### Single layers: mean nearest-neighbour distance, ionisation energy and electron affinity

The table lists mean nearest-neighbour distance, ionisation energy and electron affinity for 12 single layers. All values were calculated with PBE+rVV10L in VASP 6.6.1.

```
crystal  mean nearest-neighbour distance (Å)  ionisation energy (eV)  electron affinity (eV)
MoS2                                   2.407                     5.9                   4.210
TiS2                                   2.444                     6.8                   6.051
MoSe2                                  2.538                     5.3                   3.841
InS                                    2.542                     6.4                   4.608
WSe2                                   2.542                     5.1                   3.514
TiSe2                                  2.581                     6.1                   5.609
Sn2SeS                                 2.680                     4.4                   3.457
ZrSe2                                  2.700                     5.6                   5.166
WTe2                                   2.732                     4.7                   3.597
TiTe2                                  2.797                     5.3                   5.175
BiSbTe3                                3.069                     5.2                   4.416
Bi2Te3                                 3.111                     5.4                   4.445
```

Look at ionisation energy and electron affinity side by side. A higher ionisation energy usually comes with a larger electron affinity. MoS2 goes against this. Its ionisation energy is higher than that of TiTe2, 5.9 eV against 5.3 eV. Yet its electron affinity is smaller: 4.210 eV against 5.175 eV. Group the crystals by whether they contain titanium. There are 3 that do, with a mean ionisation energy of 6.1 eV. The others have a mean of 5.3 eV.